## Crystals of two elements: density of states near the Fermi level and maximum atomic spin moment

For 10 crystals of two elements, the density of states near the Fermi level and maximum atomic spin moment were computed at the LDA level in GPAW 26.7.0 and are listed here. The crystal structures had been relaxed with PBEsol before these calculations.

| crystal | structure | DOS within 0.2 eV of the Fermi level (states/eV per atom) | max. spin moment of an atom (μB) |
|---|---|---|---|
| MnBe3 | Cu3Au type | 0.5 | 0.882 |
| CrSe | NiAs type | 0.8 | 2.768 |
| CoCu | C2/m | 0.9 | 1.471 |
| Co5Pd | R32 | 0.9 | 1.690 |
| CrS | NiAs type | 0.9 | 1.896 |
| Co3Cu | P-6m2 | 1.0 | 1.555 |
| Co4N | Pm-3m | 1.4 | 1.865 |
| Fe3Co5 | P3m1 | 1.4 | 1.716 |
| Co5Rh | C2/m | 1.5 | 1.682 |
| Ni3Pt | Cu3Au type | 1.7 | 0.627 |

The largest maximum atomic spin moment in the table was found for CrSe, at 2.768 μB. The smallest maximum atomic spin moment was that of Ni3Pt, at 0.627 μB. In this table, the maximum atomic spin moment and the density of states near the Fermi level showed no clear relation to each other. The maximum atomic spin moment hardly separated Co5Pd (1.690 μB) from Co5Rh (1.682 μB). The density of states near the Fermi level did: 0.9 states/eV per atom for Co5Pd, 1.5 states/eV per atom for Co5Rh.